# Formation energy, density and mean nearest-neighbour distance in a set of crystals that contain silicon

The following table gives the formation energy, density and mean nearest-neighbour distance for 10 crystals that contain silicon. The values are results of PET-OMat-S calculations run in UPET 0.3.1.

| crystal | formation energy (eV/atom) | density (g/cm³) | mean nearest-neighbour distance (Å) |
|---|---|---|---|
| Si2GeC (P6_3mc) | 0.343 | 3.8 | 2.050 |
| SiGePbC (R3m) | 0.572 | 6.5 | 2.129 |
| Si4Ge3C (Amm2) | 0.248 | 3.8 | 2.175 |
| CoNi4Pt2RuSi8 (Cm) | −0.535 | 7.9 | 2.331 |
| HfCoNi2Si4 (Pm) | −0.429 | 7.3 | 2.334 |
| SiGe (P3m1) | 0.024 | 3.8 | 2.406 |
| TiTaNi2Si4 (P2/m) | −0.425 | 6.9 | 2.425 |
| Si3GeSn (R3m) | 0.110 | 3.8 | 2.432 |
| Si2GeSn (P31m) | 0.088 | 4.2 | 2.451 |
| TaSi (Amm2) | −0.282 | 10.8 | 2.668 |

The density and the formation energy show a broad tendency to run in opposite directions. Crystals with a higher density mostly have a lower formation energy. Against this tendency, SiGePbC has a higher density than SiGe (6.5 g/cm³ and 3.8 g/cm³) but a higher formation energy (0.572 eV/atom and 0.024 eV/atom).

TaSi and HfCoNi2Si4 also depart from the tendency. The density of TaSi is higher (10.8 g/cm³ compared with 7.3 g/cm³), but its formation energy is higher, at −0.282 eV/atom against −0.429 eV/atom for HfCoNi2Si4. Taken as a group, the 6 crystals that contain germanium have a mean formation energy of 0.231 eV/atom, against −0.418 eV/atom for the rest of the table.